Calculated density and mean nearest-neighbour distance for crystals of the CsCl type

This table covers 9 crystals of the CsCl type. It shows density and mean nearest-neighbour distance. These were computed with CHGNet 0.3.0, using the chgnet package. Note on the mass column: it is taken from the formula, not from the calculations.

```
crystal	density (g/cm³)	mean atomic mass (u)	mean nearest-neighbour distance (Å)
AlCo	6.136	42.96	2.47
ZrAl	5.021	59.10	2.94
AlRh	7.947	64.95	2.60
BSb	6.790	66.28	2.76
AlPd	7.607	66.70	2.66
CaCd	4.391	76.24	3.35
AlIr	13.261	109.60	2.61
CaHg	7.173	120.33	3.31
CsI	4.220	129.91	4.05
```

- Crystals with a larger mean nearest-neighbour distance mostly have a lower density.
- Compare AlPd with AlCo. AlPd has the larger mean nearest-neighbour distance: 2.66 Å against 2.47 Å. Its density is higher, though: 7.607 g/cm³ against 6.136 g/cm³.
- AlRh and AlIr have nearly the same mean nearest-neighbour distance: 2.60 Å and 2.61 Å. Their density differs clearly: 7.947 g/cm³ against 13.261 g/cm³.
- The mean nearest-neighbour distance rises down the group in AlCo 2.47 Å, AlRh 2.60 Å, AlIr 2.61 Å. There is no step where it falls.